**Calculated transverse speed of sound and volume per atom of crystals that contain tin**

For 10 crystals that contain tin, the transverse speed of sound and volume per atom given below were calculated with PBEsol using VASP. The mean atomic mass is not a calculated result but follows from the chemical formula.

| crystal | transverse speed of sound (km/s) | volume per atom (Å³) | mean atomic mass (u) |
|---|---|---|---|
| Si4GeSnC2 (I-4) | 4.316 | 15.76 | 41 |
| GeSn2S3 (P-3m1) | 2.742 | 22.08 | 68 |
| Si3Ge2Sn (Imm2) | 3.346 | 23.06 | 58 |
| Si3Sn (R-3m) | 3.492 | 23.29 | 51 |
| BaSn2PbS4 (C2/m) | 2.134 | 26.39 | 89 |
| CdSnAs2 (I-42d) | 2.053 | 28.02 | 95 |
| SnSe2 (Pbca) | 0.792 | 28.30 | 92 |
| GeSn (Pmma) | 2.200 | 28.60 | 96 |
| Si3Sn5 (P-43m) | 2.521 | 28.79 | 85 |
| ZrSnSe2S2 (C2) | 1.199 | 29.25 | 72 |

Crystals with a higher mean atomic mass generally have a lower transverse speed of sound. Although the mean atomic mass of GeSn is higher than that of ZrSnSe2S2 (96 u against 72 u), its transverse speed of sound is higher (2.200 km/s against 1.199 km/s). The transverse speed of sound averages 3.419 km/s among the 4 crystals that contain silicon and 1.853 km/s among the rest. The transverse speed of sound ranges from 0.792 km/s for SnSe2 to 4.316 km/s for Si4GeSnC2.